### The maximum gap near the Fermi level and distance to the site's neighbours of point defects in crystals that contain oxygen from calculation

For 19 point defects in crystals that contain oxygen, the table gives the maximum gap near the Fermi level and distance to the site's neighbours as calculated with PBEsol in the unnamed code.

| crystal | crystal structure | defect | max. gap near the Fermi level (eV) | mean distance to neighbours (Å) |
|---|---|---|---|---|
| ZnO | rock salt | Se-doped, cell of 54 atoms | 0.499 | 2.362 |
| SrTiO3 | P4mm | 12.5% Fe, −0.8% biaxial strain in the (001) plane | 0.717 | 1.884 |
| MgZn3O4 | Cm | F-doped, −2.4% biaxial strain in the (11-20) plane, cell of 32 atoms | 0.879 | 2.127 |
| SnO2 | Pa-3 | Ta-doped, cell of 24 atoms | 1.132 | 2.014 |
| Ta2O5 | C2/c | Bi-doped, cell of 28 atoms | 1.604 | 2.095 |
| SiGe2SnO8 | Cmm2 | 25% Ga | 1.982 | 1.977 |
| ScTaO4 | P2/c | 12.5% Ir | 2.020 | 1.968 |
| CaTa4O11 | P6_322 | V-doped, cell of 32 atoms | 2.115 | 1.911 |
| Sr2GeO4 | Ama2 | Y-doped, cell of 28 atoms | 2.136 | 2.198 |
| In2Ge2O7 | C2/m | 25% Si | 2.213 | 1.647 |
| Ge2N2O | Cmc2_1 | 4.17% P | 2.548 | 2.255 |
| TiO2 | Pnma | Nb-doped, cell of 24 atoms | 2.784 | 1.923 |
| ZrSiO4 | Imm2 | 12.5% Sb, −1.5% biaxial strain in the (110) plane | 2.831 | 1.978 |
| Sc2AlGaO6 | Cm | 12.5% Mg | 2.867 | 1.955 |
| In2Si2O7 | C2/m | Bi-doped, cell of 33 atoms | 2.925 | 2.360 |
| SrSiO3 | cubic perovskite | Na-doped, cell of 40 atoms | 3.111 | 2.573 |
| LiNbO3 | R3c | 25% Si | 3.184 | 1.812 |
| Mg2ZnO3 | P-3m1 | Li-doped, cell of 54 atoms | 3.299 | 2.160 |
| Y2O3 | Ia-3 | Ba-doped, cell of 40 atoms | 4.042 | 2.554 |

No clear relation between distance to the site's neighbours and maximum gap near the Fermi level appears in these data. The distance to the site's neighbours of Se-doped ZnO (2.362 Å) is close to that of Bi-doped In2Si2O7 (2.360 Å), whereas their maximum gap near the Fermi level differs clearly, at 0.499 eV and 2.925 eV. The distance to the site's neighbours is largest for Na-doped SrSiO3 (2.573 Å) and smallest for In2Ge2O7 with 25% Si (1.647 Å).